Calculations with r2SCAN in VASP supply the maximum atomic spin moments of the 16 crystals of four elements shown below. Before these calculations, the structures were relaxed with a different method, PBE+U. The mean atomic mass given in the table is determined by the composition alone and does not derive from the calculations.

| crystal | structure | max. spin moment of an atom (μB) | mean atomic mass (u) |
|---|---|---|---|
| SrNi3Pb4O12 | R3 | 1.6 | 64.22 |
| Li4FeOsO6 | C2 | 4.0 | 30.82 |
| Na4CrHgO5 | Cmcm | 2.0 | 38.59 |
| V2Zn2SiO7 | P-42_1m | 1.8 | 31.06 |
| Ni3Sn4PbO12 | Im-3 | 1.7 | 52.51 |
| VCuAg6F12 | R-3 | 1.6 | 49.48 |
| Cs2Li2CrO4 | P-1 | 1.9 | 43.97 |
| Sr4NbFeO8 | Cmmm | 4.1 | 44.80 |
| LiHf2CoF11 | C2/m | 2.8 | 42.12 |
| Cs6FeNiO5 | Cm | 3.4 | 76.31 |
| RbK2Ni2O4 | Cmcm | 0.4 | 38.34 |
| Li3MnCr2O6 | P-1 | 3.7 | 22.98 |
| Cs4CdNi3F12 | R-3m | 1.8 | 52.41 |
| FePb2B2O6 | P2_1/c | 3.7 | 53.44 |
| Na4Cr2Tl2O7 | P2/c | 1.9 | 47.78 |
| Ba2CoO3F | Cmme | 2.7 | 57.23 |

The values of maximum atomic spin moment lie between 0.4 μB, found for RbK2Ni2O4, and 4.1 μB, found for Sr4NbFeO8. Within this set of crystals, the maximum atomic spin moment shows no evident dependence on the mean atomic mass. Although the mean atomic mass of Cs4CdNi3F12 (52.41 u) is close to that of FePb2B2O6 (53.44 u), their maximum atomic spin moments differ markedly: 1.8 μB against 3.7 μB. A mean maximum atomic spin moment of 3.8 μB is found for the 4 crystals that contain iron, and one of 2.0 μB for all other crystals in the table.